For 9 point defects in crystals that contain hafnium, we calculate the outward shift of the neighbours and density of states near the Fermi level with r2SCAN, running the calculations in VASP, and collect the results in the table below.

\begin{tabular}{lrrrr}
\hline
crystal & crystal structure & defect & mean outward shift of neighbours (Å) & DOS within 0.4 eV of the Fermi level (states/eV per atom) \\
\hline
HfAl3 & I4/mmm & Hf vacancy, cell of 31 atoms & -0.049 & 0.28 \\
Zr2HfCN2 & P3m1 & Hf-on-Zr antisite (next to 6 N), cell of 24 atoms & -0.039 & 0.28 \\
HfTa2C3 & P-3m1 & Ta-on-Hf antisite, cell of 24 atoms & -0.029 & 0.29 \\
HfTi3N4 & Pm-3m & Ti-on-Hf antisite, cell of 32 atoms & -0.026 & 0.41 \\
HfAlNi & P-62m & Ni vacancy (9-fold site), cell of 26 atoms & -0.007 & 0.48 \\
HfSi2 & Cmcm & Si vacancy (next to 4 Hf and 4 Si), cell of 29 atoms & 0.005 & 0.23 \\
HfNbC2 & P4/mmm & Hf-on-Nb antisite, cell of 32 atoms & 0.020 & 0.24 \\
Hf2TiC2N & I4mm & N vacancy, cell of 29 atoms & 0.075 & 0.22 \\
MgHf2IN3 & P4/mmm & N vacancy (6-fold site), cell of 27 atoms & 0.085 & 0.22 \\
\hline
\end{tabular}

Crystals with a higher density of states near the Fermi level mostly have a smaller outward shift of the neighbours. Compare the Ni vacancy in HfAlNi with the Hf vacancy in HfAl3. The density of states near the Fermi level is higher for the Ni vacancy in HfAlNi, 0.48 states/eV per atom against 0.28 states/eV per atom, and still the outward shift of the neighbours of the Ni vacancy in HfAlNi is larger: -0.007 Å against -0.049 Å.